# Calculated density, elastic constant C33, lattice parameter a and Young's modulus, crystals of space group I-4m2 that contain selenium

For 6 crystals of space group I-4m2 that contain selenium, the density, elastic constant C33, lattice parameter a and Young's modulus were calculated with LDA in SIESTA 5.4.2 and collected in the table below.

\begin{tabular}{lrrrr}
\hline
crystal & density (g/cm³) & C33 (GPa) & a (Å) & Young's modulus (GPa) \\
\hline
Hg3Te2Se & 8.1 & 63.62 & 4.5133 & 38.69 \\
Be5SeS4 & 3.0 & 168.06 & 3.4253 & 170.47 \\
Cd3Te2Se & 6.0 & 61.49 & 4.4698 & 39.45 \\
Al2CuAsSe2 & 4.5 & 104.07 & 3.9319 & 83.55 \\
Mg5TeSe4 & 3.5 & 60.89 & 4.2498 & 43.68 \\
MgZn2SeS2 & 4.0 & 96.38 & 3.8883 & 65.48 \\
\hline
\end{tabular}

The elastic constant C33 was highest for Be5SeS4 and lowest for Mg5TeSe4, with values of 168.06 GPa and 60.89 GPa. A higher elastic constant C33 tended to go with a higher Young's modulus in this table.

Hg3Te2Se and Mg5TeSe4 did not fit this. The elastic constant C33 of Hg3Te2Se was higher (63.62 GPa against 60.89 GPa), but its Young's modulus, 38.69 GPa, was lower than the 43.68 GPa of Mg5TeSe4. Of the crystals in the table, 3 contain tellurium. Their mean elastic constant C33 was 62.00 GPa, against 122.84 GPa for the others.